The following table contains distance to the site's neighbours, substitution energy and change in volume per atom for 10 chromium-doped crystals. The values were calculated with VASP 6.6.1 at the PBE level.

```
crystal   crystal structure                      defect  mean distance to neighbours (Å)  substitution energy (eV)  change in volume (%)
SrFeCO2              P4/mmm  Cr-doped, cell of 30 atoms                           1.9225                      −1.4                 0.646
BaAl9Fe2             P6/mmm  Cr-doped, cell of 24 atoms                           2.5263                       1.5                 1.795
In2FeS4              spinel  Cr-doped, cell of 28 atoms                           2.3883                       0.1                 0.700
ZrV2            cubic Laves  Cr-doped, cell of 24 atoms                           2.4983                      −0.2                −0.392
ZnO               rock salt  Cr-doped, cell of 32 atoms                           2.0540                      −0.1                 0.995
Ti2RuRe             Heusler  Cr-doped, cell of 32 atoms                           2.7165                       0.6                −0.025
AlNi              CsCl type  Cr-doped, cell of 32 atoms                           2.5295                       1.6                 0.198
MnF2               P4_2/mnm  Cr-doped, cell of 24 atoms                           2.1450                       0.6                −0.417
K2NiF4               I4/mmm  Cr-doped, cell of 28 atoms                           1.9694                      −1.9                 2.316
TiVSi4               P2_1/m  Cr-doped, cell of 24 atoms                           2.5940                       0.8                −0.235
```

Crystals with a higher substitution energy tend to have a larger distance to the site's neighbours as well. An exception is formed by Cr-doped BaAl9Fe2 and Cr-doped Ti2RuRe: the substitution energy of Cr-doped BaAl9Fe2 (1.5 eV) is higher than that of Cr-doped Ti2RuRe (0.6 eV), yet its distance to the site's neighbours (2.5263 Å) is smaller than that of Cr-doped Ti2RuRe (2.7165 Å).

Cr-doped MnF2 and Cr-doped ZrV2 also depart from the tendency. Although a higher substitution energy is found for Cr-doped MnF2 (0.6 eV against −0.2 eV), its distance to the site's neighbours is smaller, with 2.1450 Å against 2.4983 Å for Cr-doped ZrV2. The substitution energy ranges from −1.9 eV for Cr-doped K2NiF4 to 1.6 eV for Cr-doped AlNi. The energies listed are for neutral defects, the atoms being exchanged with the pure elements.